For 12 point defects in crystals that contain arsenic, we calculate the maximum gap near the Fermi level and outward shift of the neighbours with PBEsol, running the calculations in GPAW 26.7.0, and collect the results in the table below.

| crystal | crystal structure | defect | max. gap near the Fermi level (eV) | mean outward shift of neighbours (Å) |
|---|---|---|---|---|
| As2S3 | – | S vacancy (site 2 of 2), sheet, cell of 29 atoms | 1.86 | -0.20 |
| As2Se3 | – | Se vacancy (site 1 of 2), sheet, cell of 29 atoms | 1.36 | -0.27 |
| Al2GaAs3 | I-4m2 | Al-on-Ga antisite, cell of 30 atoms | 1.33 | -0.01 |
| Cs2SiAsP | Ima2 | P-on-As antisite, cell of 30 atoms | 1.13 | -0.02 |
| Al2AsP | P-4m2 | P vacancy, cell of 63 atoms | 1.09 | -0.22 |
| AlGa2As3 | I-4m2 | Ga-on-Al antisite, cell of 30 atoms | 0.74 | 0.01 |
| GaAlAs2 | Cm | As vacancy (site 4 of 4), cell of 31 atoms | 0.69 | -0.31 |
| Ga3AlAs4 | I-42m | Al vacancy, cell of 39 atoms | 0.62 | -0.31 |
| AlGa4As5 | R3m | Ga-on-Al antisite, cell of 40 atoms | 0.53 | 0.01 |
| BAs | zinc blende | As-on-B antisite, cell of 54 atoms | 0.37 | 0.31 |
| ZnGeAs2 | I-42d | Zn vacancy, cell of 31 atoms | 0.26 | -0.29 |
| In4AsP3 | R3m | In vacancy (site 3 of 4), +1% biaxial strain in the (0001) plane, cell of 31 atoms | 0.24 | -0.23 |

The S vacancy in As2S3 has the largest maximum gap near the Fermi level in the table, 1.86 eV, while the In vacancy in In4AsP3 has the smallest, 0.24 eV. This set of crystals reveals no clear connection between the outward shift of the neighbours and the maximum gap near the Fermi level.